## Worked example: ionisation energy, minimum direct gap and electron affinity for films with (001) faces

The ionisation energy, minimum direct gap and electron affinity of 11 films with (001) faces are given below. These values come from calculations with SCAN in VASP 6.6.1. Before these calculations, all structures had been relaxed with PBE.

```
crystal         crystal structure                    film  ionisation energy (eV)  minimum direct gap (eV)  electron affinity (eV)
SnTe(001)               rock salt                  19.2 Å                   4.168                     0.39                     3.8
Si2Ge3O10(001)                  –  7 Å, Si at the surface                   7.979                     1.05                     7.0
PbSe(001)               rock salt                  12.4 Å                   4.734                     1.25                     3.5
Si(001)                   diamond        12.3 Å, H-capped                   5.220                     1.39                     3.8
Hf2Ge3O10(001)                  –  7 Å, Hf at the surface                   4.114                     1.88                     2.2
Ti2Ge3O10(001)                  –  7 Å, Ti at the surface                   5.755                     2.05                     3.8
GeO2(001)                P4_12_12                   7.3 Å                   8.456                     2.27                     6.2
TlI(001)                rock salt                  14.2 Å                   5.673                     2.80                     2.9
TiO2(001)                    Pbcn                   9.9 Å                   7.356                     2.93                     4.5
Si5S2O8(001)                    –   9 Å, S at the surface                   7.384                     3.30                     4.1
CaWO4(001)                 I4_1/a                   5.8 Å                   7.907                     4.64                     3.3
```

A tendency appears when we sort by the ionisation energy. As the ionisation energy becomes higher, the electron affinity mostly becomes larger. An exception to the trend: TlI(001) has a higher ionisation energy than SnTe(001) (5.673 eV against 4.168 eV), but a smaller electron affinity (2.9 eV against 3.8 eV). Next, compare CaWO4(001) with Si(001). This comparison also goes against the tendency. The ionisation energy is 7.907 eV for CaWO4(001) and 5.220 eV for Si(001), so the ionisation energy of CaWO4(001) is higher. The electron affinity is 3.3 eV for CaWO4(001) and 3.8 eV for Si(001). Thus the electron affinity of CaWO4(001) is smaller than that of Si(001). For GeO2(001) the ionisation energy is 8.456 eV, the highest value in the table. For Hf2Ge3O10(001) it is 4.114 eV, the lowest value. Split the table into two groups. The 7 crystals that contain oxygen have a mean ionisation energy of 6.993 eV. The others have a mean of 4.949 eV.